The following table holds electron affinity, minimum direct gap and ionisation energy of 12 films that contain strontium, as computed with HSEsol in VASP. We take structures that were relaxed beforehand with PBEsol, not with the method of these calculations.

| crystal | crystal structure | film | electron affinity (eV) | minimum direct gap (eV) | ionisation energy (eV) |
|---|---|---|---|---|---|
| Sr3Zn2S5(001) | – | 15 Å, Zn at the surface | 6.0 | 1.51 | 7.0 |
| SrInP(001) | – | 9 Å, In at the surface | 4.5 | 1.14 | 5.0 |
| SrCd2As2(0001) | P-3m1 | 7.3 Å | 3.6 | 1.03 | 4.6 |
| Sr3Pb2S5(001) | – | 15 Å, Pb at the surface | 3.2 | 1.85 | 5.0 |
| SrTe(110) | rock salt | 7.0 Å | 2.6 | 1.66 | 4.3 |
| Sr2Zn2BiAsF2(100) | – | 8 Å, Bi at the surface | 2.5 | 0.68 | 3.1 |
| SrZnAsF(100) | – | 8 Å, As at the surface | 2.3 | 1.73 | 4.1 |
| Sr2Zn2AsPF2(100) | – | 8 Å, P at the surface | 2.2 | 1.81 | 4.0 |
| SrCdF4(11-20) | R-3m | 7.9 Å | 2.1 | 6.33 | 8.2 |
| SrS(001) | – | 15 Å, Sr at the surface | 1.9 | 3.31 | 5.3 |
| Sr2TiO4(001) | I4/mmm | 18.8 Å | 1.6 | 3.62 | 5.1 |
| SrF2(111) | fluorite | 16.6 Å | 1.1 | 8.41 | 9.4 |

We see a general tendency for a larger minimum direct gap to go with a smaller electron affinity. Compare Sr3Zn2S5(001) with Sr2Zn2BiAsF2(100): the minimum direct gap of Sr3Zn2S5(001) is larger (1.51 eV against 0.68 eV), and still its electron affinity is larger, at 6.0 eV against 2.5 eV.